The following table reports the maximum atomic spin moment, distance to the site's neighbours and maximum gap near the Fermi level of 13 zinc-doped crystals. All values were computed at the PBEsol level with the unnamed plane-wave code.

```
crystal    crystal structure                                                              defect  max. spin moment of an atom (μB)  mean distance to neighbours (Å)  max. gap near the Fermi level (eV)
YAlGaInO6                 R3                                          Zn-doped, cell of 40 atoms                             0.105                            2.153                                 2.9
ScInCu2O4              P-3m1  Zn-doped, −1% biaxial strain in the (0001) plane, cell of 32 atoms                             0.097                            2.120                                 1.3
ScGaCu2O4              P-3m1                                          Zn-doped, cell of 32 atoms                             0.098                            2.114                                 1.5
LiO                 P6_3/mmc                                          Zn-doped, cell of 72 atoms                             0.063                            2.101                                 1.3
Sc2AlGaO6                 R3                                          Zn-doped, cell of 40 atoms                             0.112                            2.078                                 4.1
YScAlInO6                 R3                                          Zn-doped, cell of 40 atoms                             0.127                            2.056                                 3.1
Ba2TaAlO6              Fm-3m                                          Zn-doped, cell of 40 atoms                             0.121                            2.040                                 3.4
YGaO3                   Pnma                                          Zn-doped, cell of 40 atoms                             0.156                            2.037                                 3.7
MgAl2O4                 Cmcm                                          Zn-doped, cell of 70 atoms                             0.233                            2.032                                 4.9
NbAlO4                  Pbcn                                          Zn-doped, cell of 48 atoms                             0.073                            2.031                                 2.8
BaAl2O4               P6_322                                          Zn-doped, cell of 42 atoms                             0.138                            1.899                                 3.7
GeO2                  P3_121                                          Zn-doped, cell of 27 atoms                             0.372                            1.866                                 2.8
BaInBO3F2              P-62c                                          Zn-doped, cell of 48 atoms                             0.174                            1.815                                 2.9
```

Of all entries, Zn-doped GeO2 shows the largest maximum atomic spin moment, 0.372 μB, and Zn-doped LiO the smallest, 0.063 μB. In general, a larger distance to the site's neighbours is accompanied by a smaller maximum atomic spin moment. An exception is Zn-doped Sc2AlGaO6: its distance to the site's neighbours (2.078 Å) is larger than that of Zn-doped NbAlO4 (2.031 Å), yet its maximum atomic spin moment (0.112 μB) is larger than that of Zn-doped NbAlO4 (0.073 μB). The distance to the site's neighbours of Zn-doped MgAl2O4 (2.032 Å) is close to that of Zn-doped NbAlO4 (2.031 Å), whereas the maximum atomic spin moment is clearly different, 0.233 μB against 0.073 μB.